## Results for point defects in crystals that contain oxygen: gap between filled and empty levels and maximum atomic spin moment

This table contains 16 point defects in crystals that contain oxygen. Their gap between filled and empty levels and maximum atomic spin moment were not taken from experiment but calculated with RPBE in Quantum ESPRESSO 7.5. Relaxed structures from PBE served as input for the calculations reported here.

```
crystal    crystal structure                                            defect  gap between filled and empty levels (eV)  max. spin moment of an atom (μB)
LaYNb2O8                  C2                         N-doped, cell of 24 atoms                                     0.812                             0.529
NaLuO2              I4_1/amd                        Pb-doped, cell of 32 atoms                                     0.610                             0.101
ZrO2                  P2_1/c                                           6.25% N                                     0.553                             0.536
GeO2                P4_12_12                        Bi-doped, cell of 24 atoms                                     0.436                             0.244
K2TaNbO6               Fm-3m                        Ru-doped, cell of 40 atoms                                     0.380                             1.398
KIO4                  I4_1/a                 Cu interstitial, cell of 25 atoms                                     0.359                             0.441
Zr3GeO8                I-42m                        Nb-doped, cell of 24 atoms                                     0.118                             0.413
Zr3HfO8                I-42m                                          16.7% Bi                                     0.093                             0.134
Y2TaNbO8                  C2  Nb-on-Y antisite (site 2 of 2), cell of 24 atoms                                     0.073                             0.973
Al3GaO6                   Cm        Al vacancy (site 1 of 3), cell of 29 atoms                                     0.032                             0.639
Ba2TiPbO6               P4mm                      Ba vacancy, cell of 29 atoms                                     0.000                             0.163
Mg2Zn3O5                 R3m                                             20% N                                     0.000                             0.673
ZrSiO4                I4_1/a                                            25% In                                     0.000                             0.073
KNa2AuO2                Pnnm                       K vacancy, cell of 23 atoms                                     0.000                             0.127
K3Ta2NbO9              P-3m1                      Ta vacancy, cell of 29 atoms                                     0.000                             0.870
SrTiO3      cubic perovskite                      Sr vacancy, cell of 39 atoms                                     0.000                             0.000
```

In this table, the maximum atomic spin moment does not follow the gap between filled and empty levels in any clear way.